### Calculated minimum direct gaps for crystals with the wurtzite structure

For 8 crystals with the wurtzite structure, I calculated the minimum direct gaps with PBEsol+D3(BJ) in GPAW 26.7.0, and the results are in the table below. Before these calculations, I relaxed the structures with PBE. Keep in mind that the mean atomic mass comes from the formula, not from the calculations.

```
crystal	mean atomic mass (u)	minimum direct gap (eV)
ZnTe	96.49	1.0
InP	72.90	0.4
CdS	72.23	1.0
GaP	50.35	1.3
ZnS	48.72	1.9
ZnO	40.69	0.6
AlP	28.98	2.3
AlN	20.49	4.0
```

Where the mean atomic mass is higher, the minimum direct gap tends to be smaller. GaP doesn't follow this. Its mean atomic mass is higher than that of ZnO (50.35 u against 40.69 u), yet its minimum direct gap, 1.3 eV, is larger than the 0.6 eV of ZnO.

AlN has the largest minimum direct gap in the table, at 4.0 eV, and InP the smallest, at 0.4 eV. With one element moving down its group, as in AlP 2.3 eV, GaP 1.3 eV, InP 0.4 eV, the minimum direct gap falls throughout.